**Crystals that contain cobalt: calculated transverse speed of sound and bulk modulus**

Using UPET 0.3.1, we computed the transverse speed of sound and bulk modulus of 10 crystals that contain cobalt at the PET-OMat-S level. The results are listed in the table. The mean atomic mass listed in the table is not a calculated quantity but follows directly from the chemical formula.

```
crystal        structure  transverse speed of sound (km/s)  mean atomic mass (u)  bulk modulus (GPa)
TiCo3C             Pm-3m                               3.0                    47              219.02
Co3Cu              P-6m2                               2.9                    60              171.75
CoIr3Si4              Pm                               2.9                    93              205.79
CoIr2Ru               Cm                               2.8                   136              257.15
Co2RuSi6            Immm                               2.8                    43              170.48
CoNiPt6Si8            Cm                               2.5                    95              175.44
FeCo6Pt7            C2/m                               2.5                   127              136.69
Al6Co2NiPtRh2       Imm2                               2.4                    62              173.41
Co5NiAg6            P3m1                               2.1                    83              123.59
CoCu4O5             P3m1                               1.8                    39              131.09
```

Of all entries, the transverse speed of sound is highest for TiCo3C, at 3.0 km/s, and lowest for CoCu4O5, at 1.8 km/s. A higher transverse speed of sound is, for most of the crystals, accompanied by a higher bulk modulus.

For Co3Cu and CoIr2Ru the trend is reversed: Co3Cu has the higher transverse speed of sound of the two (2.9 km/s against 2.8 km/s), while its bulk modulus is lower (171.75 GPa against 257.15 GPa). A further exception concerns Co2RuSi6 and CoNiPt6Si8: Co2RuSi6 has the higher transverse speed of sound (2.8 km/s against 2.5 km/s), yet its bulk modulus of 170.48 GPa is lower than the 175.44 GPa found for CoNiPt6Si8. The 3 crystals that contain nickel have a mean transverse speed of sound of 2.3 km/s, compared with 2.7 km/s for the remaining crystals.